The table below lists the band gaps of 15 crystals that contain indium, as calculated with PBE0 in VASP. Prior to these calculations, each crystal structure was relaxed with r2SCAN. The mean atomic mass is not a result of the calculations but follows directly from the chemical formula.

| crystal | band gap (eV) | mean atomic mass (u) |
|---|---|---|
| Ga3InSb4 (Amm2) | 0.23 | 101.38 |
| GaInSb2 (R3m) | 0.74 | 107.02 |
| In5As4P (I-4m2) | 0.83 | 90.48 |
| In5SbP4 (I-4m2) | 1.30 | 81.98 |
| NbInPt (half-Heusler) | 1.65 | 134.27 |
| GaIn5N6 (P31m) | 1.65 | 60.66 |
| In5BN6 (P31m) | 1.82 | 55.75 |
| AlGa2In2As3P2 (Cm) | 2.09 | 68.28 |
| NaIn2AgSe4 (I-4) | 2.28 | 84.55 |
| Sc4InN5 (I4/m) | 2.67 | 36.47 |
| ScGa2In3N6 (C2/m) | 2.79 | 51.08 |
| Sr2VInO6 (Fm-3m) | 3.84 | 43.70 |
| Y5In3O12 (P1) | 5.39 | 49.05 |
| ScInSiGeO7 (P1) | 5.89 | 33.86 |
| Sc2AlInSi4O14 (C2) | 6.61 | 25.82 |

Of the crystals listed, Sc2AlInSi4O14 has the largest band gap (6.61 eV), while Ga3InSb4 has the smallest band gap (0.23 eV). As a rule, though not without exceptions, the mean atomic mass is lower for those crystals whose band gap is larger. If NaIn2AgSe4 is compared with GaIn5N6, the tendency is seen to be reversed. The band gap of NaIn2AgSe4 (2.28 eV) is larger than that of GaIn5N6 (1.65 eV), whereas its mean atomic mass (84.55 u) is higher than that of GaIn5N6 (60.66 u). Likewise, the tendency is not followed by NbInPt and In5As4P. For NbInPt, a band gap of 1.65 eV is found, against 0.83 eV for In5As4P, while the mean atomic mass of NbInPt (134.27 u) is higher than that of In5As4P (90.48 u). The 4 crystals that contain oxygen have a mean band gap of 5.43 eV, whereas the mean for the others is 1.64 eV.